# Sheets that contain germanium compared by mean nearest-neighbour distance, layer spacing and band gap

The table below lists the mean nearest-neighbour distance, layer spacing and band gap of 10 sheets that contain germanium. All values were calculated with r2SCAN+rVV10 in the unnamed code.

```
crystal                                form  mean nearest-neighbour distance (Å)  layer spacing (Å)  band gap (eV)
ScGe2SbS5    turned 180°, S over a deeper S                                2.625              15.47            0.0
MnGeTe3                            2 layers                                2.596               6.88            0.0
Ge2Sb4Te7Se                        2 layers                                2.936              14.03            0.0
Ge2Te3                             2 layers                                2.612               7.09            0.0
Y2GeI2                             2 layers                                2.993              10.54            0.4
Ge2SnSe3S3                         2 layers                                2.495               6.09            0.5
GeSnBi4Te8                         2 layers                                3.039              14.08            0.8
GeBi2Te4                           2 layers                                3.012              14.27            0.9
ZnGeSn2O4                          2 layers                                2.014               4.78            1.4
GeSnI2Br2                          3 layers                                2.922               6.71            1.9
```

GeSnBi4Te8 has the largest mean nearest-neighbour distance in the table (3.039 Å), and ZnGeSn2O4 the smallest (2.014 Å). Crystals with a larger layer spacing mostly have a larger mean nearest-neighbour distance as well, though this is a tendency and not a strict rule. The trend does not hold for ScGe2SbS5 and Y2GeI2. The layer spacing is 15.47 Å for ScGe2SbS5 and 10.54 Å for Y2GeI2, while the mean nearest-neighbour distance is 2.625 Å and 2.993 Å respectively, so the mean nearest-neighbour distance of ScGe2SbS5 is smaller.